The table lists 9 crystals of space group P3m1 that contain sulfur. For each one it gives the effective hole mass and effective electron mass. All values were calculated with LDA in SIESTA. We did not relax the structures with the same method. The relaxation was done before, with PBE+D3(BJ).

| crystal | hole mass (mₑ) | electron mass (mₑ) |
|---|---|---|
| MoSeS | 0.8 | 0.62 |
| W4Se3S5 | 0.8 | 0.60 |
| WMoSe3S | 0.8 | 0.53 |
| ZrHfSnS6 | 0.7 | 0.50 |
| HfSnSe3S | 0.6 | 0.37 |
| MgPbSeS | 0.3 | 0.25 |
| Ga3InS4 | 0.3 | 0.16 |
| Ga4TeSe2S | 0.3 | 0.09 |
| GaIn3Se2S2 | 0.2 | 0.09 |

Crystals with a larger effective electron mass tend to have a larger effective hole mass as well. 3 crystals in the table contain gallium. Their mean effective electron mass is 0.11 mₑ. For the others, the mean is 0.48 mₑ.